This table contains mean nearest-neighbour distance and formation energy of 13 crystals that contain aluminium, computed at the MACE-MPA-0 level with MACE 0.3.16.

<table>
<tr><th>crystal</th><th>mean nearest-neighbour distance (Å)</th><th>formation energy (eV/atom)</th></tr>
<tr><td>Zr2AlTlO6 (Amm2)</td><td>1.99</td><td>-2.73</td></tr>
<tr><td>Ti2Al (P6_3/mmc)</td><td>2.68</td><td>-0.33</td></tr>
<tr><td>Sc2AlGaP4 (P3m1)</td><td>2.44</td><td>-0.68</td></tr>
<tr><td>KHf2AlO6 (Fm-3m)</td><td>2.23</td><td>-2.53</td></tr>
<tr><td>MnAl (CsCl type)</td><td>2.57</td><td>-0.28</td></tr>
<tr><td>AlGa2InAsP3 (Cm)</td><td>2.41</td><td>-0.40</td></tr>
<tr><td>ScAl2B3N6 (P31m)</td><td>1.65</td><td>-0.92</td></tr>
<tr><td>Mn2AlGa (Pmmm)</td><td>2.63</td><td>-0.23</td></tr>
<tr><td>Al2CuPt2 (P3m1)</td><td>2.52</td><td>-0.70</td></tr>
<tr><td>Al3BSb2As2 (Pmm2)</td><td>2.44</td><td>-0.05</td></tr>
<tr><td>LuAlO3 (Cm)</td><td>1.93</td><td>-3.31</td></tr>
<tr><td>Al2GaInSb4 (P3m1)</td><td>2.70</td><td>-0.15</td></tr>
<tr><td>Ta2VAl9 (Fmmm)</td><td>2.63</td><td>-0.31</td></tr>
</table>

In general, the formation energy is higher where the mean nearest-neighbour distance is larger. One exception is given by Ti2Al and Al3BSb2As2, with values of mean nearest-neighbour distance of 2.68 Å and 2.44 Å and values of formation energy of -0.33 eV/atom and -0.05 eV/atom. Here the crystal with the larger mean nearest-neighbour distance, Ti2Al, has the lower formation energy.